## Sheets that contain zirconium: ionisation energy and minimum direct gap

Using GPAW with HSE06@PBE, we calculated the ionisation energy and minimum direct gap for 19 sheets that contain zirconium. The table shows what came out. The crystal structures had been relaxed with PBE+D3(BJ) before these calculations.

```
crystal                      form  ionisation energy (eV)  minimum direct gap (eV)
ZrCl2                    3 layers                   4.069                    2.079
ZrHf3Se8                 2 layers                   5.870                    1.167
ZrHfSe4                  2 layers                   5.875                    1.132
Zr3HfSe8                 3 layers                   5.908                    1.054
Zr2HfSe6             single layer                   5.923                    1.426
ZrHf2Se4S2               2 layers                   6.049                    1.547
ZrSeS       turned 180°, S over S                   6.224                    2.281
ZrHf2Se3S3           single layer                   6.230                    1.707
ZrSnSe3S             single layer                   6.452                    1.968
ZrHfSeS3             single layer                   6.495                    1.761
ZrHf2S6                  4 layers                   6.845                    2.542
ZrHf3S8                  2 layers                   6.883                    2.053
ZrHfS4               single layer                   6.908                    2.095
Zr2HfS6              single layer                   6.914                    2.271
ZrS2                     2 layers                   6.917                    2.828
ZrHfSn2S8                2 layers                   7.159                    2.553
ZrSn2S6                  2 layers                   7.166                    2.267
ZrSnN2Cl2                2 layers                   7.840                    2.816
ZrMo2O8                  2 layers                  10.002                    5.123
```

As a rule of thumb for this table, the minimum direct gap is larger in crystals whose ionisation energy is higher. ZrHf2Se4S2 and ZrCl2 go against this. Although ZrHf2Se4S2 has the higher ionisation energy of the two, 6.049 eV against 4.069 eV, its minimum direct gap is smaller, 1.547 eV against 2.079 eV. The highest ionisation energy belongs to ZrMo2O8 (10.002 eV). The lowest ionisation energy belongs to ZrCl2 (4.069 eV).